# Table of band gap, ionisation energy and electron affinity, single layers

This memo covers 15 single layers. For each, band gap, ionisation energy and electron affinity were calculated with HSE06+D3(BJ), using VASP 6.6.1. All geometries come from a prior relaxation with PBE+D3(BJ).

| crystal | band gap (eV) | ionisation energy (eV) | electron affinity (eV) |
|---|---|---|---|
| Bi2Se2S | 1.55 | 6.418 | 4.9 |
| Bi3SbTe6 | 1.34 | 5.580 | 4.2 |
| Sb2Te3 | 1.02 | 5.100 | 4.1 |
| PbO | 3.70 | 5.431 | 1.7 |
| As2Se3 | 1.23 | 5.651 | 4.4 |
| InTe | 2.35 | 5.881 | 3.5 |
| MgI2 | 4.60 | 7.028 | 2.4 |
| InSe | 2.50 | 6.514 | 4.0 |
| BiSbBr6 | 3.30 | 7.351 | 4.1 |
| GaSe | 2.95 | 6.345 | 3.4 |
| InS | 2.84 | 6.953 | 4.1 |
| Bi2S3 | 1.76 | 6.872 | 5.1 |
| GaS | 3.36 | 6.861 | 3.5 |
| SnS2 | 2.43 | 7.348 | 4.9 |
| CdI2 | 3.44 | 6.958 | 3.5 |

Bi2S3 has the largest electron affinity in the table, at 5.1 eV. PbO has the smallest, at 1.7 eV. The trend is negative. Crystals whose electron affinity is larger usually show a smaller band gap. Compare SnS2 and Sb2Te3. Electron affinity: 4.9 eV and 4.1 eV. Band gap: 2.43 eV and 1.02 eV. So SnS2 has the larger electron affinity but the larger band gap. Grouped by whether they contain bismuth: mean electron affinity is 4.6 eV for the 4 that do and 3.6 eV for those that do not.